**Silver vacancies in crystals that contain silver: defect formation energy, outward shift of the neighbours and maximum shift of a host atom**

The defect formation energy, outward shift of the neighbours and maximum shift of a host atom given here for 15 silver vacancies in crystals that contain silver are computed values. They come from PBE calculations carried out with VASP 6.6.1.

```json
[
  {"crystal": "Mg2CuAgSb2", "crystal structure": "R3m", "defect": "Ag vacancy, cell of 23 atoms", "defect formation energy (eV)": 0.092, "mean outward shift of neighbours (Å)": -0.192, "max. shift of a host atom (Å)": 0.35},
  {"crystal": "In2CuAgSe4", "crystal structure": "I-4", "defect": "Ag vacancy, cell of 31 atoms", "defect formation energy (eV)": 0.630, "mean outward shift of neighbours (Å)": -0.171, "max. shift of a host atom (Å)": 0.17},
  {"crystal": "In2CuAgS4", "crystal structure": "I-4", "defect": "Ag vacancy, cell of 31 atoms", "defect formation energy (eV)": 0.748, "mean outward shift of neighbours (Å)": -0.122, "max. shift of a host atom (Å)": 0.12},
  {"crystal": "GaInAg2S4", "crystal structure": "I-4", "defect": "Ag vacancy (site 2 of 2), cell of 31 atoms", "defect formation energy (eV)": 1.086, "mean outward shift of neighbours (Å)": -0.120, "max. shift of a host atom (Å)": 0.13},
  {"crystal": "KAg3Se2", "crystal structure": "C2/m", "defect": "Ag vacancy (next to 6 Ag and 3 Se), cell of 35 atoms", "defect formation energy (eV)": 0.574, "mean outward shift of neighbours (Å)": -0.076, "max. shift of a host atom (Å)": 0.41},
  {"crystal": "AlAg", "crystal structure": "WC type", "defect": "Ag vacancy, cell of 35 atoms", "defect formation energy (eV)": 0.277, "mean outward shift of neighbours (Å)": -0.062, "max. shift of a host atom (Å)": 0.09},
  {"crystal": "Al3Ag", "crystal structure": "Cu3Au type", "defect": "Ag vacancy, cell of 31 atoms", "defect formation energy (eV)": 0.579, "mean outward shift of neighbours (Å)": -0.049, "max. shift of a host atom (Å)": 0.05},
  {"crystal": "Ag3Sb", "crystal structure": "Pmm2", "defect": "Ag vacancy (site 3 of 3), cell of 31 atoms", "defect formation energy (eV)": 0.396, "mean outward shift of neighbours (Å)": -0.018, "max. shift of a host atom (Å)": 0.16},
  {"crystal": "Ag5HgSbO6", "crystal structure": "P-31c", "defect": "Ag vacancy (3-fold site), cell of 25 atoms", "defect formation energy (eV)": 0.894, "mean outward shift of neighbours (Å)": 0.040, "max. shift of a host atom (Å)": 0.24},
  {"crystal": "Na2CuAgO4", "crystal structure": "Amm2", "defect": "Ag vacancy, +0.5% biaxial strain in the (100) plane, cell of 31 atoms", "defect formation energy (eV)": 3.489, "mean outward shift of neighbours (Å)": 0.044, "max. shift of a host atom (Å)": 0.32},
  {"crystal": "Al2CuAgO4", "crystal structure": "P-6m2", "defect": "Ag vacancy, cell of 31 atoms", "defect formation energy (eV)": 0.699, "mean outward shift of neighbours (Å)": 0.047, "max. shift of a host atom (Å)": 0.05},
  {"crystal": "GaAgSbCl", "crystal structure": "R3m", "defect": "Ag vacancy, cell of 27 atoms", "defect formation energy (eV)": 0.043, "mean outward shift of neighbours (Å)": 0.048, "max. shift of a host atom (Å)": 0.30},
  {"crystal": "AlAgO2", "crystal structure": "R-3m", "defect": "Ag vacancy, cell of 27 atoms", "defect formation energy (eV)": 1.147, "mean outward shift of neighbours (Å)": 0.052, "max. shift of a host atom (Å)": 0.05},
  {"crystal": "KAgMo2C2", "crystal structure": "P-6m2", "defect": "Ag vacancy, cell of 23 atoms", "defect formation energy (eV)": 1.354, "mean outward shift of neighbours (Å)": 0.056, "max. shift of a host atom (Å)": 0.27},
  {"crystal": "VAlAg2O4", "crystal structure": "P-3m1", "defect": "Ag vacancy, cell of 31 atoms", "defect formation energy (eV)": -0.344, "mean outward shift of neighbours (Å)": 0.113, "max. shift of a host atom (Å)": 0.19}
]
```

The Ag vacancy in KAg3Se2 and the Ag vacancy in Al3Ag have nearly the same defect formation energy, at 0.574 eV and 0.579 eV. Their maximum shifts of a host atom differ clearly, at 0.41 Å and 0.05 Å. Within this set, the maximum shift of a host atom does not follow the defect formation energy in any evident way. Averaged over the 5 crystals that contain aluminium, the maximum shift of a host atom is 0.09 Å. Averaged over the rest, it is 0.25 Å.